### Electron affinity, ionisation energy and minimum direct gap computed for films with (100) faces

For 19 films with (100) faces, the electron affinity, ionisation energy and minimum direct gap given below were obtained from HSE06 calculations performed with VASP 6.6.1. Structural relaxation had been carried out beforehand using PBE.

| crystal | crystal structure | film | electron affinity (eV) | ionisation energy (eV) | minimum direct gap (eV) |
|---|---|---|---|---|---|
| Mg6SiGeSn(100) | Imm2 | 9.2 Å | 3.1 | 4.02 | 0.9 |
| SnPbSe2(100) | P4/nmm | 8.7 Å | 3.4 | 4.80 | 1.4 |
| Pb5Te2Se3(100) | C2/m | 6.5 Å | 4.1 | 4.92 | 1.0 |
| Si3Ge2Sn(100) | Imm2 | 6.1 Å, H-capped | 3.2 | 5.02 | 1.8 |
| AlIn2Sb3(100) | I-4m2 | 9.2 Å | 3.6 | 5.03 | 1.4 |
| Ga3Sb2As(100) | Imm2 | 8.6 Å | 3.7 | 5.07 | 1.6 |
| GaIn2SbAs2(100) | Imm2 | 8.8 Å | 3.7 | 5.23 | 1.5 |
| Ga4InAs5(100) | Imm2 | 8.3 Å | 3.7 | 5.38 | 1.7 |
| Ga2SbP(100) | Pmn2_1 | 8.3 Å | 3.6 | 5.49 | 2.2 |
| Cu3I2Br(100) | Imm2 | 4.2 Å | 2.5 | 5.68 | 3.2 |
| Al2AsP(100) | P-4m2 | 9.9 Å | 4.4 | 5.94 | 1.8 |
| Na2BiSbO4(100) | C2 | 14.7 Å | 3.9 | 6.25 | 2.4 |
| NbCuO3(100) | C2/m | 5.1 Å | 3.8 | 6.92 | 3.1 |
| Si3S2O4(100) | – | 8 Å, S at the surface | 1.6 | 7.46 | 6.0 |
| TiO2(100) | I4_1/amd | 7.6 Å | 4.3 | 8.24 | 4.3 |
| HfTiO4(100) | P-42_1m | 9.5 Å | 4.1 | 8.62 | 4.6 |
| RbAlF4(100) | P4/mbm | 10.4 Å | 1.1 | 9.06 | 7.9 |
| SnO2(100) | Pbcn | 9.6 Å | 6.7 | 9.06 | 2.4 |
| GeO2(100) | rutile | 4.5 Å | 5.8 | 9.90 | 4.3 |

There is a tendency for the ionisation energy to increase along with the minimum direct gap: crystals with a larger minimum direct gap mostly have a higher ionisation energy. Not all crystals follow this pattern. The minimum direct gap is larger for Si3S2O4(100) (6.0 eV) than for SnO2(100) (2.4 eV), whereas the ionisation energy of Si3S2O4(100) (7.46 eV) is lower than that of SnO2(100) (9.06 eV). The mean minimum direct gap is 3.9 eV for the 7 crystals that contain oxygen and 2.2 eV for the rest of the set. Of all entries, RbAlF4(100) shows the largest minimum direct gap, 7.9 eV, and Mg6SiGeSn(100) the smallest, 0.9 eV.